**Substitution energy, distance to the site's neighbours and change in volume per atom of point defects in crystals that contain sulfur**

For 12 point defects in crystals that contain sulfur we now have substitution energy, distance to the site's neighbours and change in volume per atom, calculated at the PET-OMAD-S level in UPET 0.3.1. They are all in the table.

\begin{tabular}{lrrrrr}
\hline
crystal & crystal structure & defect & substitution energy (eV) & mean distance to neighbours (Å) & change in volume (\%) \\
\hline
PbS & rock salt & As-doped, cell of 32 atoms & 1.39 & 2.9329 & 0.2 \\
SnPb2S3 & P2\_1/m & Ag-doped, cell of 24 atoms & 1.08 & 2.8284 & -2.9 \\
Sb4Te3S3 & P1 & Hf-doped, cell of 30 atoms & -2.89 & 2.7270 & 1.7 \\
Hg2TeS & R3m & Se-doped, cell of 28 atoms & -0.26 & 2.6513 & -1.5 \\
CdZnS2 & P3m1 & Te-doped, cell of 36 atoms & 0.75 & 2.6426 & 2.0 \\
Ta2Ag2Te3S3 & Amm2 & Cd-doped, cell of 30 atoms & -0.24 & 2.6216 & 0.7 \\
MgHgS2 & R3m & Tl-doped, +1.5\% biaxial strain in the (0001) plane, cell of 28 atoms & 0.39 & 2.5930 & 0.8 \\
CdHgS2 & P3m1 & As-doped, cell of 36 atoms & 1.40 & 2.5335 & 0.6 \\
Cu2ZnSnS4 & I-42m & Lu-doped, cell of 32 atoms & -2.61 & 2.5033 & 0.4 \\
Zn5CdS6 & P3m1 & As-doped, cell of 36 atoms & 2.19 & 2.4129 & 0.8 \\
CuInS2 & I-42d & Li-doped, cell of 32 atoms & -1.74 & 2.3748 & 0.7 \\
Ba2CuHgS4 & P4/mmm & Ga-doped, cell of 32 atoms & 0.40 & 2.0718 & 1.3 \\
\hline
\end{tabular}

There is no obvious pattern linking change in volume per atom to substitution energy among these crystals. Of all crystals in the table, As-doped Zn5CdS6 has the highest substitution energy (2.19 eV) and Hf-doped Sb4Te3S3 the lowest substitution energy (-2.89 eV). Splitting the table: the 3 crystals that contain cadmium average 1.45 eV in substitution energy, the rest -0.50 eV. We treat the defects as neutral and give their energies for exchange of atoms with the pure elements.